This table holds the calculated density of states near the Fermi level and degree of spin polarisation near the Fermi level of 10 crystals that contain vanadium. The calculations were done in GPAW at the WC level. The crystal structures had been relaxed with PBEsol before these calculations. The mean atomic mass is taken from the formula of each crystal rather than from the calculations.

| crystal | DOS within 0.2 eV of the Fermi level (states/eV per atom) | degree of spin polarisation (%) | mean atomic mass (u) |
|---|---|---|---|
| VNi2Sn (Heusler) | 1.177 | 51.1 | 71.8 |
| VCo2Sn (Heusler) | 1.095 | 59.2 | 71.9 |
| V3Mn3Sn2 (Amm2) | 0.866 | 25.0 | 69.4 |
| VMoN2 (P4/mmm) | 0.821 | 11.6 | 43.7 |
| VMnPbAs (P3m1) | 0.751 | 36.9 | 97.0 |
| MgVPBr (Pmm2) | 0.665 | 92.0 | 46.5 |
| VMn2Sn (Heusler) | 0.625 | 81.9 | 69.9 |
| LaVO3 (cubic perovskite) | 0.556 | 22.6 | 47.6 |
| LuVO3 (cubic perovskite) | 0.532 | 19.4 | 54.8 |
| VO2 (P4_2/mnm) | 0.495 | 85.7 | 27.6 |

Of all crystals here, VMoN2 comes out with the lowest degree of spin polarisation near the Fermi level, 11.6 %. At the other end is MgVPBr, with 92.0 %. If you sort the crystals by degree of spin polarisation near the Fermi level, the density of states near the Fermi level does not rise or fall in any clear pattern.